# Calculated surface energy, mean nearest-neighbour distance, density of states near the Fermi level and work function of films with (001) faces that contain nitrogen

The following values of surface energy, mean nearest-neighbour distance, density of states near the Fermi level and work function were obtained from r2SCAN calculations in the unnamed plane-wave code for 6 films with (001) faces that contain nitrogen.

| crystal | crystal structure | film | surface energy (J/m²) | mean nearest-neighbour distance (Å) | DOS within 0.2 eV of the Fermi level (states/eV per atom) | work function (eV) |
|---|---|---|---|---|---|---|
| LaNiBN(001) | P4/nmm | 14.7 Å | 0.946 | 1.9092 | 0.5 | 2.162 |
| ThN(001) | rock salt | 12.8 Å | 1.299 | 2.5058 | 0.4 | 2.049 |
| ZrN(001) | rock salt | 18.2 Å | 1.547 | 2.2571 | 0.3 | 2.106 |
| Ta4N5(001) | I4/m | 8.5 Å | 1.688 | 2.0630 | 0.2 | 2.975 |
| Hf3CN2(001) | Immm | 19.3 Å | 2.713 | 2.2364 | 0.3 | 2.724 |
| Ti2N(001) | rutile | 9.1 Å | 2.923 | 2.0088 | 0.8 | 3.132 |

Of all crystals listed, ThN(001) has the largest mean nearest-neighbour distance (2.5058 Å), while LaNiBN(001) has the smallest (1.9092 Å). The table shows a tendency for the work function to be smaller in crystals whose mean nearest-neighbour distance is larger. The tendency does not hold for every pair. For Ta4N5(001), the mean nearest-neighbour distance is larger than for LaNiBN(001) (2.0630 Å and 1.9092 Å), but the work function is larger (2.975 eV and 2.162 eV). Although the mean nearest-neighbour distance of ZrN(001) (2.2571 Å) is close to that of Hf3CN2(001) (2.2364 Å), their work function differs clearly: 2.106 eV against 2.724 eV.